This table covers 9 point defects in crystals that contain nitrogen. Their distance to the site's neighbours, density of states near the Fermi level and change in volume per atom were obtained from calculations with r2SCAN in VASP.

```
crystal,crystal structure,defect,mean distance to neighbours (Å),DOS within 0.4 eV of the Fermi level (states/eV per atom),change in volume (%)
Ta2NbN3,P-62c,25% V,2.1265,0.15,-2.89
MoN,P6_3/mmc,"H-doped, cell of 32 atoms",2.1562,0.38,-0.34
Nb2CN,P3m1,5.56% Ta,2.2077,0.38,-0.01
Ta5NbN6,P-62m,5.56% C,2.1383,0.09,0.29
TaWN2,Pmm2,6.25% O,2.2909,0.37,0.77
Ta4Nb2N3,C2/m,8.33% Sb,2.4838,0.38,1.71
Zr8N5,P-4m2,12.5% Sn,2.4550,0.42,2.28
KN3,I4/mcm,4.17% O,2.2491,1.42,3.17
HfTiN2,Pmmn,"Pb-doped, cell of 32 atoms",2.4101,0.32,4.43
```

Where the distance to the site's neighbours is larger, the change in volume per atom is usually larger too. Take Ta4Nb2N3 with 8.33% Sb and KN3 with 4.17% O. The distance to the site's neighbours of Ta4Nb2N3 with 8.33% Sb is larger, 2.4838 Å against 2.2491 Å, but its change in volume per atom, 1.71 %, is smaller than that of KN3 with 4.17% O, 3.17 %. The distance to the site's neighbours is largest for Ta4Nb2N3 with 8.33% Sb, with 2.4838 Å, and smallest for Ta2NbN3 with 25% V, with 2.1265 Å. A close match in distance to the site's neighbours between Ta2NbN3 with 25% V (2.1265 Å) and Ta5NbN6 with 5.56% C (2.1383 Å) does not extend to the change in volume per atom, which is -2.89 % and 0.29 % respectively.